Point defects in crystals that contain cadmium: calculated maximum atomic spin moment and maximum gap near the Fermi level

The table contains 6 point defects in crystals that contain cadmium. For each crystal it shows the maximum atomic spin moment and maximum gap near the Fermi level, calculated with HSEsol in the unnamed plane-wave code. The crystal structures were relaxed beforehand with a different method, PBEsol.

| crystal | crystal structure | defect | max. spin moment of an atom (μB) | max. gap near the Fermi level (eV) |
|---|---|---|---|---|
| Li4Cd2SiGeO8 | Pm | Cd vacancy (site 1 of 2), cell of 31 atoms | 0.5 | 3.2 |
| ScInCdO4 | R3m | N-doped, cell of 28 atoms | 0.6 | 2.3 |
| MgZn4Cd3O8 | Cm | 12.5% Cu | 0.7 | 1.9 |
| CaCdBi4O12 | Pm | Bi vacancy (site 1 of 2), cell of 35 atoms | 0.8 | 0.9 |
| Cs4CdAsP | R3m | Bi-doped, cell of 28 atoms | 0.1 | 0.9 |
| MgZnCdO3 | P3m1 | N-doped, cell of 36 atoms | 0.6 | 0.9 |

In this table, the maximum gap near the Fermi level and the maximum atomic spin moment show no clear relation.